# Computed minimum optical phonon frequency, shear modulus, lattice parameter b and maximum zone-centre phonon frequency without LO shift of selected crystals of space group Immm that contain nitrogen

Calculations were carried out with UPET 0.3.1 at the PET-OMAD-S level for 7 crystals of space group Immm that contain nitrogen. The minimum optical phonon frequency, shear modulus, lattice parameter b and maximum zone-centre phonon frequency without LO shift obtained are listed below.

\begin{tabular}{lrrrr}
\hline
crystal & min. optical phonon at Γ (cm⁻¹) & shear modulus (GPa) & b (Å) & max. phonon at Γ, no LO shift (cm⁻¹) \\
\hline
YAl4N5 & -215.19 & 125.2 & 4.39 & 785.1 \\
TaNb2CN2 & 95.02 & 152.7 & 4.38 & 704.2 \\
La3Mo2N3O4 & -46.19 & 55.8 & 3.99 & 700.5 \\
YSc4N5 & 159.37 & 151.2 & 4.57 & 645.0 \\
Hf3C2N & 137.90 & 172.3 & 4.57 & 641.2 \\
Sc3In2N5 & 111.13 & 113.6 & 4.55 & 601.1 \\
YIn4N5 & 99.02 & 91.7 & 4.74 & 545.3 \\
\hline
\end{tabular}

The lattice parameter b ranges from 3.99 Å for La3Mo2N3O4 to 4.74 Å for YIn4N5. Crystals with a larger lattice parameter b tend to have a lower maximum zone-centre phonon frequency without LO shift. YAl4N5 goes against this: its lattice parameter b is larger than that of La3Mo2N3O4 (4.39 Å against 3.99 Å), yet its maximum zone-centre phonon frequency without LO shift is higher (785.1 cm⁻¹ against 700.5 cm⁻¹). By convention, imaginary frequencies are listed in the table with a negative sign, and a structure for which they appear is not stable in this form.